### Films with (100) faces that contain sulfur: minimum direct gap, electron affinity and ionisation energy

Using LDA in CP2K, we obtained the minimum direct gap, electron affinity and ionisation energy of 8 films with (100) faces that contain sulfur. The table shows them. Structural relaxation was done separately, with PBEsol.

| crystal | crystal structure | film | minimum direct gap (eV) | electron affinity (eV) | ionisation energy (eV) |
|---|---|---|---|---|---|
| Cs2S3(100) | Cmc2_1 | 15.1 Å | 1.25 | 3.040 | 4.289 |
| GaInTeS(100) | Pmn2_1 | 6.1 Å | 0.44 | 4.954 | 5.228 |
| Zn5TeSeS3(100) | Imm2 | 7.9 Å | 1.48 | 3.767 | 5.246 |
| Zn5Se2S3(100) | C2 | 17.3 Å | 1.21 | 4.497 | 5.700 |
| Ag2GeS3(100) | Cmc2_1 | 17.5 Å | 0.79 | 4.951 | 5.708 |
| Ag2S(100) | Cmcm | 4.7 Å | 2.05 | 3.910 | 5.856 |
| Zr3S2O4(100) | – | 8 Å, S at the surface | 1.70 | 5.511 | 6.718 |
| CdSO4(100) | Pmn2_1 | 13.0 Å | 3.16 | 5.144 | 7.896 |

Crystals with a higher ionisation energy tend to have a larger electron affinity. Ag2S(100) and GaInTeS(100) go against this trend. The ionisation energy of Ag2S(100) is higher (5.856 eV against 5.228 eV). Yet its electron affinity is smaller: 3.910 eV against 4.954 eV. GaInTeS(100) and Zn5TeSeS3(100) have nearly the same ionisation energy, 5.228 eV and 5.246 eV. Their electron affinities differ clearly: 4.954 eV and 3.767 eV.